Calculated volume per atom, density of states near the Fermi level and density of crystals of four elements

The following table contains the volume per atom, density of states near the Fermi level and density of 13 crystals of four elements. None of the values are measured. They were obtained from calculations with r2SCAN in GPAW. The column for mean atomic mass comes from the chemical formula alone and not from the calculations.

| crystal | structure | volume per atom (Å³) | DOS within 0.2 eV of the Fermi level (states/eV per atom) | mean atomic mass (u) | density (g/cm³) |
|---|---|---|---|---|---|
| MnCu2SnTe4 | I-42m | 29.274 | 0.09 | 101.39 | 5.752 |
| CdSnTeS | R3m | 26.286 | 0.05 | 97.69 | 6.172 |
| Ti3TaSi2Ge2 | Pmmm | 15.545 | 0.53 | 65.75 | 7.023 |
| TiAl3Co3W | R-3m | 13.511 | 0.64 | 61.18 | 7.519 |
| ZrMoCN | P3m1 | 11.682 | 0.72 | 53.30 | 7.576 |
| TiTaSiC | R3m | 13.529 | 0.55 | 67.23 | 8.252 |
| LiNi3Cu3Sn | Amm2 | 12.303 | 0.48 | 61.55 | 8.307 |
| HfTa2SiC4 | P3m1 | 13.613 | 0.18 | 77.06 | 9.400 |
| ZrNbWC3 | P3m1 | 11.415 | 0.35 | 67.33 | 9.795 |
| TaAlNiAg | F-43m | 15.036 | 0.48 | 93.62 | 10.339 |
| TaWSi2Ge2 | C2 | 15.011 | 0.36 | 94.37 | 10.439 |
| InAuPdSn | P3m1 | 21.254 | 0.48 | 134.23 | 10.487 |
| HfNiIrSi2 | Cccm | 14.410 | 0.38 | 97.11 | 11.191 |

Among the crystals in the table, ZrMoCN has the highest density of states near the Fermi level, at 0.72 states/eV per atom, and CdSnTeS the lowest, at 0.05 states/eV per atom. As a rule, though not without exceptions, the crystals whose mean atomic mass is higher are those whose density of states near the Fermi level is lower. Not every pair follows this rule. With 134.23 u against 77.06 u, InAuPdSn has a higher mean atomic mass than HfTa2SiC4, but its density of states near the Fermi level is higher: 0.48 states/eV per atom compared with 0.18 states/eV per atom. Averaged over the 3 crystals that contain titanium, the density of states near the Fermi level is 0.57 states/eV per atom. For the remaining crystals the mean is 0.36 states/eV per atom. Although CdSnTeS and HfNiIrSi2 are almost equal in mean atomic mass, at 97.69 u and 97.11 u, their density of states near the Fermi level differs markedly: 0.05 states/eV per atom against 0.38 states/eV per atom.